### Crystals of three elements: mean nearest-neighbour distance and density of states near the Fermi level

The following table gives mean nearest-neighbour distance and density of states near the Fermi level for 9 crystals of three elements. These are calculated values, obtained with ABINIT 10.8.3 at the PW91 level. The mean atomic mass is not a calculated result: it follows directly from the chemical formula.

\begin{tabular}{lrrrr}
\hline
crystal & structure & mean atomic mass (u) & mean nearest-neighbour distance (Å) & DOS within 0.2 eV of the Fermi level (states/eV per atom) \\
\hline
MoSiC2 & R3m & 37.01 & 1.935 & 0.40 \\
TiMoSi2 & P-6m2 & 50.00 & 2.584 & 0.50 \\
WSiC2 & R3m & 58.99 & 1.938 & 0.39 \\
MgCuSn & half-Heusler & 68.85 & 2.702 & 0.35 \\
MgCuSb & half-Heusler & 69.87 & 2.704 & 0.15 \\
TiWSi2 & P-6m2 & 71.97 & 2.593 & 0.46 \\
AlAgTe2 & P-3m1 & 97.51 & 2.898 & 0.17 \\
MgCuBi & half-Heusler & 98.94 & 2.785 & 0.20 \\
LuAuSn & half-Heusler & 163.55 & 2.882 & 0.08 \\
\hline
\end{tabular}

The data suggest that the density of states near the Fermi level is generally lower for crystals with a larger mean nearest-neighbour distance. Compare TiMoSi2 with MoSiC2: mean nearest-neighbour distance 2.584 Å against 1.935 Å, density of states near the Fermi level 0.50 states/eV per atom against 0.40 states/eV per atom. Here the larger mean nearest-neighbour distance comes with a higher density of states near the Fermi level, contrary to the tendency. A similar mean nearest-neighbour distance does not guarantee a similar density of states near the Fermi level. MgCuSn (2.702 Å) and MgCuSb (2.704 Å) have densities of states near the Fermi level of 0.35 states/eV per atom and 0.15 states/eV per atom respectively. For density of states near the Fermi level, the extremes are TiMoSi2 at 0.50 states/eV per atom and LuAuSn at 0.08 states/eV per atom, the former being the highest and the latter the lowest in the table. Averaged over the 4 crystals that contain silicon, the density of states near the Fermi level is 0.44 states/eV per atom. For the others the mean is 0.19 states/eV per atom.